## Results for point defects in crystals that contain oxygen: maximum gap near the Fermi level and maximum atomic spin moment

Each of the 7 point defects in crystals that contain oxygen in the table was calculated with RPBE in VASP, and the table gives the resulting maximum gap near the Fermi level and maximum atomic spin moment. All crystals were first relaxed with r2SCAN, and the calculations were then performed on the relaxed structures.

```json
[
  {"crystal": "ZrHfTi2O8", "crystal structure": "Pm", "defect": "N-doped, cell of 24 atoms", "max. gap near the Fermi level (eV)": 1.751, "max. spin moment of an atom (μB)": 0.529},
  {"crystal": "Zr3HfO8", "crystal structure": "I-42m", "defect": "Ta-doped, cell of 48 atoms", "max. gap near the Fermi level (eV)": 3.861, "max. spin moment of an atom (μB)": 0.631},
  {"crystal": "ScTaO4", "crystal structure": "P2/c", "defect": "Ta-on-Sc antisite, cell of 24 atoms", "max. gap near the Fermi level (eV)": 3.609, "max. spin moment of an atom (μB)": 0.898},
  {"crystal": "Ag2ReTcO8", "crystal structure": "I-4", "defect": "Ag vacancy (site 1 of 2), cell of 23 atoms", "max. gap near the Fermi level (eV)": 1.991, "max. spin moment of an atom (μB)": 0.208},
  {"crystal": "Sr2GaSbO6", "crystal structure": "I4/m", "defect": "Sb vacancy, cell of 39 atoms", "max. gap near the Fermi level (eV)": 2.176, "max. spin moment of an atom (μB)": 0.553},
  {"crystal": "Ge2SnO6", "crystal structure": "C2", "defect": "Bi-doped, cell of 36 atoms", "max. gap near the Fermi level (eV)": 1.585, "max. spin moment of an atom (μB)": 0.184},
  {"crystal": "SiGe3O8", "crystal structure": "C2", "defect": "16.7% Bi", "max. gap near the Fermi level (eV)": 2.968, "max. spin moment of an atom (μB)": 0.255}
]
```

In most pairs of crystals, the one with the larger maximum atomic spin moment also has the larger maximum gap near the Fermi level. A departure from this pattern is seen for N-doped ZrHfTi2O8 and the Ag vacancy in Ag2ReTcO8. Their maximum atomic spin moments are 0.529 μB and 0.208 μB, so N-doped ZrHfTi2O8 has the larger maximum atomic spin moment, but the maximum gaps near the Fermi level are 1.751 eV and 1.991 eV, so the maximum gap near the Fermi level of N-doped ZrHfTi2O8 is smaller. The maximum atomic spin moment ranges from 0.184 μB for Bi-doped Ge2SnO6 to 0.898 μB for the Ta-on-Sc antisite in ScTaO4.